## Crystals of four elements: calculated volume per atom, band gap and effective hole mass

For 15 crystals of four elements, the table lists the volume per atom, band gap and effective hole mass as computed with HSE06. I ran all calculations in the unnamed plane-wave code.

```
crystal,structure,volume per atom (Å³),band gap (eV),hole mass (mₑ)
LuScB2O6,R-3,10.671,6.589,1.5
ScGaB2O6,R-3,9.279,6.508,2.0
Lu2ScAlO6,C2/m,11.077,5.556,1.2
La2ScAlO6,C2/m,11.993,5.487,1.4
ThZrTiO6,Cm,13.716,5.020,1.5
ZrSnPb2O6,Pmm2,14.140,3.862,0.9
TaNbAg2O6,R3,12.211,3.581,1.7
BaTi2PbO6,Pmm2,12.719,3.312,0.6
ScAlIn2O6,C2/m,10.989,3.244,1.5
Si2GeSn3N8,Cm,10.861,2.466,0.7
Ga6SbAsP4,C222,22.093,1.523,0.2
Ba3ZnP2O,P4/mmm,31.348,1.205,0.4
GaIn2AsP2,Cm,24.666,1.198,0.2
LiScRhSb,F-43m,16.249,1.180,0.3
LiLuRhSb,F-43m,17.367,0.913,0.2
```

In general, the band gap is larger where the effective hole mass is larger, although the trend is not strict. Compare TaNbAg2O6 and Lu2ScAlO6. The effective hole mass of TaNbAg2O6 is larger (1.7 mₑ against 1.2 mₑ), but its band gap is smaller (3.581 eV against 5.556 eV), contrary to the tendency. I find another exception in ScAlIn2O6 and ZrSnPb2O6. With 1.5 mₑ against 0.9 mₑ, ScAlIn2O6 has the larger effective hole mass, but its band gap is smaller than that of ZrSnPb2O6, at 3.244 eV compared with 3.862 eV.